Maximum atomic spin moment, distance to the site's neighbours and density of states near the Fermi level for a set of point defects in crystals that contain platinum

We report the maximum atomic spin moment, distance to the site's neighbours and density of states near the Fermi level of 9 point defects in crystals that contain platinum, calculated at the HSE06 level with the unnamed code.

```
crystal,crystal structure,defect,max. spin moment of an atom (μB),mean distance to neighbours (Å),DOS within 0.4 eV of the Fermi level (states/eV per atom)
Ag3Pt,Cu3Au type,"Co-doped, cell of 32 atoms",2.058,2.8681,0.2
VPt3,I4/mmm,3.7% Au,1.885,2.7901,0.6
TiPt3,Cu3Au type,"Mn-doped, cell of 32 atoms",4.192,2.7761,0.3
MnPt3,Cu3Au type,11.1% Co,4.355,2.7478,0.5
AlPt,P2_13,12.5% Mn,4.225,2.7383,0.2
FePt3,P4/mmm,"Co-doped, cell of 32 atoms",3.911,2.7162,0.4
Mg2Pt,I4/mcm,"Mn-doped, cell of 24 atoms",4.523,2.7003,0.3
Al2Pt,antifluorite,"Fe-doped, cell of 48 atoms",2.437,2.5378,0.3
CoPtO2,R-3m,"Au-doped, cell of 28 atoms",0.912,2.1103,0.1
```

We find no clear connection between the maximum atomic spin moment and the density of states near the Fermi level in this set. The maximum atomic spin moment is largest for Mn-doped Mg2Pt (4.523 μB) and smallest for Au-doped CoPtO2 (0.912 μB).